### Data set on crystals of space group P4/mmm, with densities

Listed are 8 crystals of space group P4/mmm with their densities, as calculated in VASP 6.6.1 with PBE. The mean atomic mass was not calculated but followed from the formula.

```
crystal   density (g/cm³)  mean atomic mass (u)
HgTe                 9.67                 164.1
NbCrCl               4.62                  60.1
Ta2Bi2O              9.51                 159.2
Be3Al5               2.48                  20.2
Tl2Se                6.98                 162.6
TaO                 12.73                  98.5
MgCd5Se6             6.30                  88.3
In2SbSe3             3.42                  98.1
```

On the whole, a higher mean atomic mass went with a higher density in this table. Against this tendency, Tl2Se had a higher mean atomic mass than TaO (162.6 u and 98.5 u) but a lower density (6.98 g/cm³ and 12.73 g/cm³). Volume per atom explains why Tl2Se was less dense than TaO even with heavier atoms. Each atom of Tl2Se occupied 38.7 Å³, each atom of TaO only 12.8 Å³, and density is the mean atomic mass divided by the volume per atom. At the top of the range in density stood TaO with 12.73 g/cm³, and at the bottom Be3Al5 with 2.48 g/cm³. A similar mean atomic mass (98.5 u for TaO, 98.1 u for In2SbSe3) did not mean a similar density, which came out as 12.73 g/cm³ and 3.42 g/cm³.